### Crystals of space group C2/m: density, longitudinal speed of sound and Debye temperature

For 10 crystals of space group C2/m, the density, longitudinal speed of sound and Debye temperature were calculated with MACE-MPA-0+D3(BJ), using MACE 0.3.16, and the results are collected in the table.

| crystal | density (g/cm³) | longitudinal speed of sound (km/s) | elastic Debye temperature (K) |
|---|---|---|---|
| ScIn3Cu4O8 | 5.83 | 5.381 | 339.85 |
| Mg5Zn2O7 | 4.54 | 8.169 | 745.85 |
| Y6TaNbO14 | 5.83 | 6.974 | 545.92 |
| Zn2AlGa2InO8 | 5.85 | 6.770 | 532.12 |
| Sc2InCu3O6 | 5.13 | 5.998 | 383.35 |
| Mg2SiGeO6 | 4.68 | 8.318 | 725.70 |
| YScIn2N4 | 6.85 | 6.398 | 522.38 |
| Mg2Ge3O8 | 4.80 | 6.677 | 509.84 |
| ScZn2Al2InO8 | 5.06 | 7.362 | 579.87 |
| LuScO3 | 7.41 | 5.356 | 371.43 |

No crystal here exceeds Mg5Zn2O7 in Debye temperature, which reaches 745.85 K, and none falls below ScIn3Cu4O8, which comes to 339.85 K. Crystals with a higher Debye temperature tend to have a higher longitudinal speed of sound as well.

The tendency does not hold for Mg5Zn2O7 compared with Mg2SiGeO6. With 745.85 K its Debye temperature is higher than the 725.70 K of Mg2SiGeO6, while its longitudinal speed of sound of 8.169 km/s is lower than 8.318 km/s. The 3 crystals that contain magnesium have a mean Debye temperature of 660.46 K, the others one of 467.85 K.